### Crystals that contain copper and their calculated Drude plasma energy and volume per atom

These 7 crystals that contain copper are listed with their Drude plasma energy and volume per atom, which we calculated with PBE in VASP.

```
crystal	Drude plasma energy (eV)	volume per atom (Å³)
Al2NiCu (Imm2)	6.41	13.1
AlCuWMo (F-43m)	5.27	14.9
CuMo3 (R-3m)	6.22	15.3
TiAl2Cu (R3m)	3.98	15.4
Sc2CuAg (Heusler)	4.73	18.9
LaAl3Cu (I4mm)	4.16	19.8
CuAgSnBi (P3m1)	6.63	23.1
```

- CuAgSnBi has the highest Drude plasma energy in the table, 6.63 eV, while TiAl2Cu has the lowest, 3.98 eV.
- There is no clear pattern between volume per atom and Drude plasma energy across these crystals.
- Same volume per atom roughly, 15.3 Å³ for CuMo3 and 15.4 Å³ for TiAl2Cu, but a clear gap in Drude plasma energy, 6.22 eV against 3.98 eV.